Here we compare minimum direct gaps for 8 crystals of three elements. The values come from calculations with LAK, run in VASP. The structures were relaxed beforehand with PBEsol, a different method. One column is different. The mean atomic mass comes from the formula, not from the calculations.

| crystal | structure | mean atomic mass (u) | minimum direct gap (eV) |
|---|---|---|---|
| Pb2TeSe5 | C2/c | 117.1 | 0.816 |
| Ba3Pb2O7 | I4/mmm | 78.2 | 1.209 |
| AlGa5As6 | Pmm2 | 68.8 | 1.652 |
| CuAgCl2 | R-3m | 60.6 | 0.950 |
| YInN2 | I4_1/amd | 57.9 | 2.253 |
| RbNbO3 | Amm2 | 45.3 | 3.525 |
| KYO2 | R-3m | 40.0 | 4.857 |
| Al2AsP | F-43m | 40.0 | 2.148 |

Minimum direct gap spans from 0.816 eV for Pb2TeSe5 to 4.857 eV for KYO2. So KYO2 has the largest minimum direct gap and Pb2TeSe5 the smallest minimum direct gap. Look at minimum direct gap and mean atomic mass side by side. A larger minimum direct gap usually comes with a lower mean atomic mass. Not every crystal fits. RbNbO3 has a larger minimum direct gap than Al2AsP (3.525 eV against 2.148 eV), but a higher mean atomic mass (45.3 u against 40.0 u). Split the table in two. The 3 crystals that contain oxygen average 3.197 eV in minimum direct gap, the others 1.564 eV.